We calculated the band gaps of 10 crystals of space group Pnma with LDA, using Quantum ESPRESSO 7.5. The results are collected in the table. The structures used here had been relaxed beforehand with r2SCAN. We did not compute the mean atomic mass. It was obtained from the chemical formula. LDA usually gives band gaps smaller than those measured.

| crystal | band gap (eV) | mean atomic mass (u) |
|---|---|---|
| IrGe | 0.00 | 132.4 |
| HfSi | 0.00 | 103.3 |
| Pd3P | 0.00 | 87.6 |
| ZrSi | 0.00 | 59.7 |
| CsCSN | 4.15 | 47.7 |
| NiSi | 0.00 | 43.4 |
| CaZrO3 | 2.26 | 35.9 |
| CaCo2O4 | 0.43 | 31.7 |
| AlSiP3 | 0.18 | 29.6 |
| Sc2O3 | 2.30 | 27.6 |

We split the table into the 4 crystals that contain silicon and the rest. Their mean band gaps were 0.04 eV and 1.52 eV. On the whole, the band gap tended to be smaller where the mean atomic mass was higher. Comparing CsCSN with AlSiP3 gave an exception. CsCSN had a higher mean atomic mass, 47.7 u against 29.6 u, and still a band gap that was larger, 4.15 eV against 0.18 eV.